Here we look at 12 tellurium vacancies in crystals that contain tellurium. For each one, SevenNet-0 calculations in SevenNet gave the outward shift of the neighbours, defect formation energy and maximum shift of a host atom shown in the table.

| crystal | crystal structure | defect | mean outward shift of neighbours (Å) | defect formation energy (eV) | max. shift of a host atom (Å) |
|---|---|---|---|---|---|
| ZnHgTeSe | Pmm2 | Te vacancy, +0.5% biaxial strain in the (100) plane, cell of 31 atoms | -0.088 | 1.2 | 0.79 |
| Be4TeO7 | F-43m | Te vacancy, cell of 47 atoms | -0.001 | 13.7 | 0.03 |
| Bi2Sb2Te5Se | Cm | Te vacancy (site 3 of 5), cell of 29 atoms | 0.191 | 0.8 | 0.23 |
| InBi2SbTe6 | – | Te vacancy (next to 3 Bi, 1 In and 2 Sb), sheet, cell of 19 atoms | 0.016 | 0.9 | 0.19 |
| Mg3Cd3Te2S4 | Pm | Te vacancy (site 1 of 2), cell of 47 atoms | -0.064 | 1.9 | 0.60 |
| HgPb3Te3Se | Amm2 | Te vacancy (next to 2 Hg and 4 Pb), cell of 31 atoms | 0.355 | 0.5 | 1.03 |
| Ga2Te5 | I4/m | Te vacancy (3-fold site), cell of 27 atoms | 0.011 | 1.3 | 0.13 |
| Te | Pm-3m | Te vacancy, cell of 31 atoms | 0.029 | 0.2 | 0.05 |
| SnTe | rock salt | Te vacancy, cell of 31 atoms | 0.065 | 1.5 | 0.10 |
| HfTiTe4 | – | Te vacancy (next to 2 Hf and 1 Ti), sheet, cell of 35 atoms | 0.475 | 1.6 | 0.50 |
| PbTe | rock salt | Te vacancy, cell of 31 atoms | 0.095 | 1.3 | 0.10 |
| PdPtTeS | Pmm2 | Te vacancy, cell of 31 atoms | 0.231 | 1.9 | 0.41 |

There is no clear tendency between defect formation energy and outward shift of the neighbours among these crystals. The Te vacancy in Be4TeO7 has the highest defect formation energy, 13.7 eV, and the Te vacancy in Te the lowest, 0.2 eV.